### Calculated density, net spin moment per atom, formation energy and mean nearest-neighbour distance for crystals that contain iron

Listed here are 19 crystals that contain iron together with their density, net spin moment per atom, formation energy and mean nearest-neighbour distance, each obtained from a PBEsol calculation in VASP.

| crystal | structure | density (g/cm³) | net moment per atom (μB) | formation energy (eV/atom) | mean nearest-neighbour distance (Å) |
|---|---|---|---|---|---|
| Fe4AsP | P4mm | 7.896 | 0.000 | -0.317 | 2.247 |
| FeCoSb2PS | Pm | 7.205 | 0.121 | -0.373 | 2.316 |
| LaFeRu2O6 | R3 | 7.245 | 0.300 | -1.604 | 2.034 |
| Fe3NiB4 | Imm2 | 7.197 | 0.421 | -0.423 | 1.947 |
| La2ScFeO6 | Pm | 5.278 | 0.425 | -2.968 | 2.038 |
| GaFe2N | P2_1 | 7.818 | 0.471 | -0.034 | 1.942 |
| TlFeAg2S4 | I-4 | 5.656 | 0.475 | -0.160 | 2.324 |
| Ti3Fe5 | Im-3m | 7.370 | 0.540 | -0.325 | 2.492 |
| Fe2BiSbO6 | R3 | 7.726 | 0.600 | -1.263 | 1.979 |
| Fe2Ni5Pd4Pt | Pm | 11.361 | 0.896 | -0.032 | 2.520 |
| MnFePb4 | I422 | 11.930 | 0.906 | 0.266 | 2.862 |
| CrFe | CsCl type | 8.277 | 0.914 | 0.172 | 2.413 |
| Fe3Co2Cu7 | P-4m2 | 8.990 | 0.947 | 0.171 | 2.473 |
| MnFe2Ni7Pd2 | P4mm | 9.520 | 1.180 | -0.074 | 2.488 |
| AlFe4GeO8 | F-43m | 5.240 | 1.214 | -1.582 | 1.862 |
| FePt | WC type | 15.447 | 1.558 | -0.093 | 2.655 |
| AlFe2Co3 | P-3m1 | 7.875 | 1.596 | -0.237 | 2.421 |
| MnFe2Co | P4mm | 8.616 | 1.963 | 0.030 | 2.407 |
| DyFeCo4 | P-6m2 | 9.564 | 2.116 | -0.101 | 2.462 |

The highest density in the set belongs to FePt (15.447 g/cm³), and the lowest belongs to AlFe4GeO8 (5.240 g/cm³). As a rule, though with exceptions, a crystal whose mean nearest-neighbour distance is larger also has a higher density.

Compare TlFeAg2S4 with GaFe2N. The former has the larger mean nearest-neighbour distance, 2.324 Å against 1.942 Å, but its density is lower, 5.656 g/cm³ against 7.818 g/cm³. A mean density of 6.372 g/cm³ is found for the 4 crystals that contain oxygen, compared with 8.981 g/cm³ for all other entries.